This table collects the calculated maximum atomic spin moment and volume per atom of 6 crystals that contain platinum. Quantum ESPRESSO 7.5 serves for all calculations, which use PBEsol.

| crystal | structure | max. spin moment of an atom (μB) | volume per atom (Å³) |
|---|---|---|---|
| CoNi2Pt2 | Imm2 | 1.9 | 12.48 |
| MnFePdPt | Cmmm | 3.5 | 13.78 |
| MnFe3Pd2Pt2 | Pmmm | 3.2 | 13.52 |
| NiPtRh2 | P3m1 | 0.7 | 13.33 |
| Li3Fe3PtO8 | R-3m | 3.7 | 9.83 |
| CoNiCuPt | Pmmm | 1.9 | 11.94 |

We find no clear trend linking the maximum atomic spin moment to the volume per atom across these crystals. The 3 crystals that contain iron have a mean maximum atomic spin moment of 3.5 μB, and the remaining ones a mean maximum atomic spin moment of 1.5 μB. Calculations of this kind leave open whether each of these crystals can be synthesised. Some of them exist only as computed structures.